**Crystals of space group Pm-3m that contain oxygen compared by density and lattice parameter a**

Using VASP with LAK, we calculated the density and lattice parameter a of 7 crystals of space group Pm-3m that contain oxygen. Here are the numbers. The mean atomic mass column is derived from the formula alone and is not part of the computed results.

| crystal | mean atomic mass (u) | density (g/cm³) | a (Å) |
|---|---|---|---|
| Mg3ZnO4 | 25.3 | 4.416 | 4.237 |
| Mg3CdO4 | 31.2 | 4.791 | 4.421 |
| Ca3SnO | 51.0 | 3.689 | 4.859 |
| Sr3SnO | 79.5 | 4.698 | 5.199 |
| La3MgO | 91.4 | 5.352 | 5.215 |
| K3AuO | 66.1 | 3.799 | 5.246 |
| Ba3SnO | 109.3 | 5.335 | 5.541 |

Crystals with a higher mean atomic mass tend to have a larger lattice parameter a as well, though not in every case. For Sr3SnO against K3AuO it works the other way: the higher mean atomic mass belongs to Sr3SnO (79.5 u against 66.1 u), but the lattice parameter a of Sr3SnO is smaller (5.199 Å against 5.246 Å).